Table: minimum optical phonon frequency and band gap of crystals of space group Immm

Listed below are the minimum optical phonon frequency and band gap of 6 crystals of space group Immm, as calculated with r2SCAN in VASP 6.6.1.

| crystal | min. optical phonon at Γ (cm⁻¹) | band gap (eV) |
|---|---|---|
| Hf2SnO6 | -187 | 2.62 |
| Y3In2N5 | 87 | 1.28 |
| GaIn2N3 | -144 | 0.75 |
| Sr2PdO3 | -90 | 0.53 |
| Y2ScN3 | 61 | 0.51 |
| LuSc2N3 | 177 | 0.25 |

Of all crystals here, Hf2SnO6 comes out with the lowest minimum optical phonon frequency, -187 cm⁻¹. At the other end is LuSc2N3, with 177 cm⁻¹. In most cases, the crystal with the larger band gap has the lower minimum optical phonon frequency. An exception: Y3In2N5 has a band gap of 1.28 eV and Sr2PdO3 one of 0.53 eV, so the band gap of Y3In2N5 is larger. Even so, the minimum optical phonon frequency of Y3In2N5 (87 cm⁻¹) is higher than that of Sr2PdO3 (-90 cm⁻¹). Look for negative entries among the phonon frequencies. Each one marks an imaginary frequency, which means the structure would not stay in this form.